This table gives calculated maximum shift of a host atom and outward shift of the neighbours for 19 point defects in crystals that contain bismuth. The method is r2SCAN, and the calculations were done in VASP 6.6.1.

```
crystal     crystal structure                                             defect  max. shift of a host atom (Å)  mean outward shift of neighbours (Å)
ScGeBiTe4                   –         Bi-on-Sc antisite, sheet, cell of 28 atoms                          0.292                                  0.15
PbBi2Te4                    –                Bi vacancy, sheet, cell of 27 atoms                          0.953                                  0.20
BiAsO4                 P2_1/c          O vacancy (site 3 of 4), cell of 23 atoms                          0.236                                 -0.22
KBi2              cubic Laves                 K-on-Bi antisite, cell of 24 atoms                          0.111                                  0.06
KMgBi                  P4/nmm                       Mg vacancy, cell of 23 atoms                          0.119                                 -0.01
NaBiF6                  Fm-3m                       Bi vacancy, cell of 31 atoms                          0.392                                 -0.39
Na3Bi                   Fm-3m                       Bi vacancy, cell of 31 atoms                          0.235                                 -0.06
KZnBi                  P4/nmm                       Zn vacancy, cell of 23 atoms                          0.107                                 -0.03
Bi2Sb2Te5S                  –  Te vacancy (site 3 of 5), sheet, cell of 19 atoms                          0.289                                 -0.10
La4BiSb3                Pm-3m        La vacancy (next to 6 Sb), cell of 31 atoms                          0.051                                  0.05
Au2Bi             cubic Laves                       Bi vacancy, cell of 23 atoms                          0.140                                 -0.06
Li3Bi                   Fm-3m                       Bi vacancy, cell of 31 atoms                          0.171                                 -0.10
CoBi                NiAs type                       Bi vacancy, cell of 31 atoms                          0.098                                  0.05
NaTi2BiO6                  R3                Bi-on-Na antisite, cell of 40 atoms                          0.116                                 -0.06
Al4Bi2SbP                P3m1                        P vacancy, cell of 31 atoms                          0.966                                 -0.24
YPtBi            half-Heusler                 Pt-on-Y antisite, cell of 24 atoms                          0.086                                 -0.09
BiFeO3                    R3c                       Bi vacancy, cell of 29 atoms                          0.344                                  0.26
KMnBi                  P4/nmm                Bi-on-Mn antisite, cell of 24 atoms                          0.291                                  0.29
CsBi2             cubic Laves                       Cs vacancy, cell of 23 atoms                          0.150                                 -0.11
```

The maximum shift of a host atom is largest for the P vacancy in Al4Bi2SbP, at 0.966 Å, and smallest for the La vacancy in La4BiSb3, at 0.051 Å. The maximum shift of a host atom does not follow the outward shift of the neighbours in any consistent way here. Of the crystals listed, 3 contain tellurium. Their mean maximum shift of a host atom is 0.511 Å, while the remaining crystals average 0.226 Å.